Calculated band gaps of crystals of space group C2

We calculated the band gaps of 17 crystals of space group C2 with HSE06, using VASP, and list them in the following table. The structures had been relaxed with PBE before these calculations. The mean atomic mass is taken from the formulas. It is not an output of the calculations.

| crystal | mean atomic mass (u) | band gap (eV) |
|---|---|---|
| Pb6Te3Se2S | 151 | 1.038 |
| Al2Au2TeSe3 | 102 | 1.723 |
| Al3GaBi2Sb2 | 102 | 0.547 |
| CoCu2SnSe4 | 78 | 0.865 |
| Al2Cu2TeSe3 | 68 | 1.959 |
| Hf2GeO6 | 58 | 5.947 |
| HfSn3O8 | 55 | 4.191 |
| MgHfIn6O12 | 54 | 2.598 |
| Al2Cu2SbPCl2 | 51 | 2.046 |
| LiTaNbAgO6 | 48 | 3.865 |
| HfTi2O6 | 41 | 5.292 |
| LuYSi2O7 | 39 | 6.471 |
| Li2TaNbO6 | 38 | 5.355 |
| Ti2GeO6 | 29 | 5.335 |
| YScSi2O7 | 27 | 6.610 |
| TiSi2O6 | 22 | 5.863 |
| ScAlSi2O7 | 22 | 6.520 |

Across the table, a higher mean atomic mass generally occurs with a smaller band gap. Exceptions exist. One is Hf2GeO6, whose mean atomic mass of 58 u is higher than the 48 u of LiTaNbAgO6, while its band gap of 5.947 eV is larger than the 3.865 eV of LiTaNbAgO6.